Crystals of three elements compared by maximum zone-centre phonon frequency without LO shift, minimum optical phonon frequency and formation energy

We calculated the maximum zone-centre phonon frequency without LO shift, minimum optical phonon frequency and formation energy of 9 crystals of three elements with PBE, running the calculations in CP2K. The table gathers the results.

\begin{tabular}{lrrr}
\hline
crystal & max. phonon at Γ, no LO shift (cm⁻¹) & min. optical phonon at Γ (cm⁻¹) & formation energy (eV/atom) \\
\hline
YTaO4 (I-4m2) & 696 & -75.4 & -3.2760 \\
Al2PtRh (P4/mmm) & 375 & 96.8 & -0.9949 \\
Ga4PN3 (P-43m) & 535 & 166.8 & -0.2558 \\
CoNi2Ge6 (I4/mmm) & 226 & 79.6 & -0.1065 \\
LuScO3 (R32) & 606 & 140.6 & -3.5093 \\
Ca4SnBi (P4mm) & 205 & 55.4 & -0.6158 \\
YNi2Ge2 (I4/mmm) & 253 & 64.3 & -0.6584 \\
Sr2Br2O (Cmmm) & 380 & -30.7 & -2.2747 \\
InCuO2 (R-3m) & 623 & 118.4 & -1.0799 \\
\hline
\end{tabular}

Start by finding the ends of the range. CoNi2Ge6 has the highest formation energy in the table, −0.1065 eV/atom, and LuScO3 has the lowest formation energy, −3.5093 eV/atom. There is a tendency here, though not a strict law. A higher maximum zone-centre phonon frequency without LO shift generally goes with a lower formation energy. Ga4PN3 and Al2PtRh run against this tendency. Ga4PN3 has the higher maximum zone-centre phonon frequency without LO shift of the two (535 cm⁻¹ and 375 cm⁻¹), while its formation energy is higher (−0.2558 eV/atom and −0.9949 eV/atom). A negative number among the phonon frequencies is the usual way of writing an imaginary frequency. If you see one, you can conclude that the structure, as given, is not stable.